# Calculated mean nearest-neighbour distance, density and maximum atomic spin moment for crystals of two elements

We use the unnamed code with PBE+U to calculate the mean nearest-neighbour distance, density and maximum atomic spin moment of 7 crystals of two elements. The table shows the results.

| crystal | mean nearest-neighbour distance (Å) | density (g/cm³) | max. spin moment of an atom (μB) |
|---|---|---|---|
| GdCd (CsCl type) | 3.2769 | 8.3 | 7.36 |
| NdTe (rock salt) | 3.1850 | 7.0 | 3.15 |
| NdSe (rock salt) | 2.9886 | 6.9 | 3.08 |
| CoO (rock salt) | 2.1356 | 6.4 | 2.45 |
| NdS (rock salt) | 2.8723 | 6.2 | 3.04 |
| FeO (rock salt) | 2.1714 | 5.8 | 3.57 |
| FeF2 (rutile) | 2.0325 | 4.0 | 3.44 |

As a rule, the table shows a larger mean nearest-neighbour distance for crystals whose density is higher. The trend breaks for CoO and NdS. Although the density of CoO is higher (6.4 g/cm³, compared with 6.2 g/cm³ for NdS), the mean nearest-neighbour distance of CoO is smaller (2.1356 Å, compared with 2.8723 Å).

The density climbs steadily through the series NdS 6.2 g/cm³, NdSe 6.9 g/cm³, NdTe 7.0 g/cm³, in which one element moves down its group. At 8.3 g/cm³, the density of GdCd is the highest density in the table. The lowest density belongs to FeF2, with 4.0 g/cm³.